The table below lists the volume per atom and formation energy of 8 crystals of space group R-3m, which we calculate with MACE-MPA-0 in MACE.

| crystal | volume per atom (Å³) | formation energy (eV/atom) |
|---|---|---|
| CdPb3Te4 | 33.594 | −0.400 |
| ScAgSe2 | 22.594 | −1.047 |
| InAg | 21.577 | 0.011 |
| Al4Ag | 16.669 | −0.018 |
| CoCuSi4 | 13.809 | −0.124 |
| Ti3C2 | 12.297 | −0.782 |
| Fe4Co | 11.790 | −0.018 |
| MoB2 | 9.269 | −0.450 |

The table places InAg at one end of the formation energy range, with 0.011 eV/atom, and ScAgSe2 at the other, with −1.047 eV/atom. In this table, formation energy and volume per atom show no clear relation.